We report the electron affinity and band gap of 14 films with (110) faces. Every value results from a calculation with WC in SIESTA 5.4.2. A preceding relaxation with PBEsol provides the crystal structures used here.

```
crystal        crystal structure                    film  electron affinity (eV)  band gap (eV)
ZrHfO4(110)               I4_1/a                   5.4 Å                   2.265           2.85
SnC(110)             zinc blende         7.1 Å, H-capped                   2.366           2.15
Mg3Zn2O5(110)             I4/mmm                   6.4 Å                   2.588           2.01
LaTaN2O(110)                Fmmm                   5.6 Å                   1.884           2.01
SiC(110)             zinc blende         9.2 Å, H-capped                   3.168           1.95
GaN(110)             zinc blende                  14.6 Å                   4.098           1.63
HgS(110)             zinc blende                   8.4 Å                   4.375           1.00
AlAs(110)            zinc blende                  18.1 Å                   4.384           0.88
In2SbAs(110)                   –  9 Å, Sb at the surface                   3.664           0.73
HgSe(110)            zinc blende                  10.9 Å                   4.761           0.53
InAs(110)            zinc blende                   6.5 Å                   4.476           0.41
GaCuTe2(110)               I-42d                   6.4 Å                   4.596           0.27
In2AsN(110)                    –   9 Å, N at the surface                   4.581           0.21
ScPdSb(110)         half-Heusler                   8.9 Å                   3.540           0.15
```

With 4.761 eV, HgSe(110) reaches the largest electron affinity of the set. LaTaN2O(110) marks the other end with 1.884 eV. A larger band gap mostly goes with a smaller electron affinity in this set. One exception is AlAs(110): its band gap is larger than that of ScPdSb(110) (0.88 eV against 0.15 eV), yet its electron affinity is larger (4.384 eV against 3.540 eV).